The following table gives calculated values for 13 crystals of space group R32: the mean nearest-neighbour distance and band gap, obtained with r2SCAN in VASP. The mean atomic mass in the table is fixed by the formula of each crystal, so no calculation is needed for it.

```
crystal     mean nearest-neighbour distance (Å)  mean atomic mass (u)  band gap (eV)
Ni3S2                                      2.23                  48.0           0.00
SrAl2PbO6                                  1.98                  44.5           0.20
NaLiTa2O6                                  2.02                  48.8           3.49
MgHfAl2O6                                  1.90                  35.3           4.51
SrAl2B2S7                                  1.99                  32.3           2.86
W3P2N                                      2.35                 104.6           0.00
BaSc2B2O7                                  1.62                  30.1           4.64
LuYS3                                      2.68                  72.0           2.86
KBe2BBr2O3                                 1.84                  30.6           5.47
ScAlO3                                     1.96                  24.0           4.95
SrTiBi2O6                                  2.06                  64.9           0.93
GaInO3                                     2.03                  46.5           2.32
Mg3Zn3SeO5                                 2.00                  35.7           1.41
```

- Crystals with a larger mean nearest-neighbour distance tend to have a smaller band gap, though not without exception.
- Compare LuYS3 with SrAl2PbO6: the mean nearest-neighbour distance is larger for LuYS3 (2.68 Å) than for SrAl2PbO6 (1.98 Å), while the band gap of LuYS3 (2.86 eV) is larger than that of SrAl2PbO6 (0.20 eV). This is an exception to the tendency.
- Compare NaLiTa2O6 and SrTiBi2O6. With a mean nearest-neighbour distance of 2.02 Å and 2.06 Å, they are almost alike in this respect, yet the band gap is 3.49 eV for NaLiTa2O6 and 0.93 eV for SrTiBi2O6.